### Computed surface energy and mean nearest-neighbour distance of films with (001) faces

Using rigid-ion Morse within LAMMPS, we calculated the surface energy and mean nearest-neighbour distance of 14 films with (001) faces. The results are collected in the table.

| crystal | crystal structure | film | surface energy (J/m²) | mean nearest-neighbour distance (Å) |
|---|---|---|---|---|
| CaO(001) | rock salt | 14.5 Å | 0.81 | 2.3872 |
| CoO(001) | rock salt | 8.4 Å | 1.00 | 2.1158 |
| Mg4ZnO5(001) | Immm | 22.4 Å | 2.04 | 2.0871 |
| MgZn2O3(001) | Immm | 9.0 Å | 1.98 | 2.0344 |
| LiFeO2(001) | I4_1/amd | 8.4 Å | 2.21 | 1.9960 |
| ZrTiO4(001) | C2/m | 14.5 Å | 1.78 | 1.9438 |
| MgTiO3(001) | C2/m | 11.8 Å | 1.02 | 1.8859 |
| TiGeO4(001) | P-42_1m | 17.6 Å | 2.39 | 1.8703 |
| MgTi2O5(001) | Cmcm | 10.1 Å | 1.41 | 1.8402 |
| GeSnO4(001) | I4_1/a | 10.9 Å | 0.82 | 1.8206 |
| ZrGeO4(001) | I4_1/a | 8.0 Å | 1.45 | 1.8057 |
| GeO2(001) | rutile | 4.3 Å | 2.82 | 1.7449 |
| LiAlO2(001) | P4_12_12 | 7.8 Å | 2.01 | 1.7400 |
| SiGeO4(001) | P2_1/c | 4.7 Å | 1.69 | 1.6082 |

The surface energy ranges from 0.81 J/m² for CaO(001) to 2.82 J/m² for GeO2(001). Within this table, no clear relation between the mean nearest-neighbour distance and the surface energy is apparent. A similar mean nearest-neighbour distance does not imply a similar surface energy, as the case of TiGeO4(001) (1.8703 Å, 2.39 J/m²) and MgTi2O5(001) (1.8402 Å, 1.41 J/m²) shows.